### A table of change in volume per atom, maximum atomic spin moment and distance to the site's neighbours for molybdenum-doped crystals

For 16 molybdenum-doped crystals, the change in volume per atom, maximum atomic spin moment and distance to the site's neighbours were computed with HSE06 in the unnamed code, and the results appear in the table.

```
crystal,crystal structure,defect,change in volume (%),max. spin moment of an atom (μB),mean distance to neighbours (Å)
TiO2,rutile,"Mo-doped, cell of 48 atoms",0.7,1.2,2.00
GeTe,R3m,"Mo-doped, cell of 32 atoms",-1.5,3.1,2.92
Al2O3,R-3c,"Mo-doped, cell of 40 atoms",2.7,1.9,2.06
ScV2AgO7,C2,"Mo-doped, cell of 33 atoms",1.4,0.5,1.82
TiPt3,Cu3Au type,"Mo-doped, cell of 32 atoms",0.4,1.9,2.79
ZnSnP2,I-42d,"Mo-doped, cell of 40 atoms",-0.9,1.4,2.38
NbGaO4,P2/c,"Mo-doped, cell of 48 atoms",-0.1,0.6,1.97
MgTe,wurtzite,"Mo-doped, cell of 48 atoms",0.0,3.1,2.81
VO2,P4_2/mnm,"Mo-doped, cell of 24 atoms",3.2,1.5,1.90
Cu2ZnSnSe4,I-4,"Mo-doped, cell of 32 atoms",-1.1,1.5,2.44
La2BiO2,I4/mmm,"Mo-doped, cell of 25 atoms",3.3,3.8,3.84
CrRh3,Cu3Au type,"Mo-doped, cell of 32 atoms",0.0,3.3,2.67
Bi2SeO2,I4/mmm,"Mo-doped, cell of 25 atoms",1.1,1.8,2.13
SnS2,Fd-3m,"Mo-doped, cell of 48 atoms",-0.3,1.5,2.46
Ge,diamond,"Mo-doped, cell of 54 atoms",0.4,1.5,2.50
SrTiO3,I4/mcm,"Mo-doped, cell of 40 atoms",1.0,1.1,1.99
```

The maximum atomic spin moment ranged from 0.5 μB for Mo-doped ScV2AgO7 to 3.8 μB for Mo-doped La2BiO2. Broadly, the crystals with the larger distances to the site's neighbours were also those with the larger maximum atomic spin moments.

Not every pair followed this tendency. Mo-doped SnS2 had the larger distance to the site's neighbours (2.46 Å against 2.06 Å for Mo-doped Al2O3), yet its maximum atomic spin moment was smaller: 1.5 μB against 1.9 μB. The expected order also failed to hold for Mo-doped TiO2 and Mo-doped VO2. It was Mo-doped TiO2 that had the larger distance to the site's neighbours, 2.00 Å against 1.90 Å, but the maximum atomic spin moment of Mo-doped TiO2 was smaller, 1.2 μB against 1.5 μB for Mo-doped VO2.